Defect formation energy and density of states near the Fermi level across a set of point defects in crystals that contain nitrogen

Below are defect formation energy and density of states near the Fermi level for 16 point defects in crystals that contain nitrogen. Every value is a calculated result. The calculations used PBE and were run in VASP 6.6.1.

| crystal | crystal structure | defect | defect formation energy (eV) | DOS within 0.4 eV of the Fermi level (states/eV per atom) |
|---|---|---|---|---|
| MoN | P6_3/mmc | C interstitial, cell of 33 atoms | 4.13 | 0.41 |
| Ti2CN | P4/mmm | N vacancy, cell of 31 atoms | 2.65 | 0.31 |
| Zr4HfC2N3 | R-3m | Hf interstitial, cell of 31 atoms | 8.82 | 0.29 |
| Nb2WCN2 | P3m1 | O interstitial, cell of 25 atoms | 3.75 | 0.19 |
| TaWN2 | P3m1 | N vacancy (next to 4 W), +0.8% biaxial strain in the (0001) plane, cell of 31 atoms | 0.45 | 0.42 |
| Mg6Zn2BN | P4/mmm | Zn vacancy, cell of 39 atoms | 0.35 | 0.38 |
| Hf2TiCN2 | Imm2 | Ti-on-Hf antisite (site 2 of 2), cell of 30 atoms | 0.28 | 0.32 |
| ZrTiN2 | P-6m2 | N vacancy, cell of 35 atoms | 2.78 | 0.35 |
| HfTiN | Pmn2_1 | Ti vacancy, cell of 23 atoms | 3.60 | 0.59 |
| Ti3CN2 | P-3m1 | Ti vacancy (next to 3 C and 3 N), cell of 23 atoms | 5.29 | 0.25 |
| Ga4P3N | P-43m | Ga-on-P antisite, cell of 32 atoms | 1.95 | 0.10 |
| W2MoN3 | P3m1 | N vacancy (site 5 of 6), cell of 47 atoms | 1.27 | 0.69 |
| ZrTi3N4 | Cmmm | B interstitial, cell of 33 atoms | 4.16 | 0.38 |
| Ta6C2N | P312 | Ta vacancy, cell of 26 atoms | 4.08 | 0.41 |
| Ta2NbN3 | P-6 | Nb-on-Ta antisite (6-fold site), cell of 36 atoms | -0.01 | 0.12 |
| ZrN | I4/mmm | N interstitial, −0.75% biaxial strain in the (001) plane, cell of 33 atoms | 6.78 | 0.32 |

The density of states near the Fermi level ranges from 0.10 states/eV per atom for the Ga-on-P antisite in Ga4P3N to 0.69 states/eV per atom for the N vacancy in W2MoN3. The defect formation energy does not follow the density of states near the Fermi level in any clear way here. The defects considered here are neutral. Atoms removed or added are exchanged with the pure elements.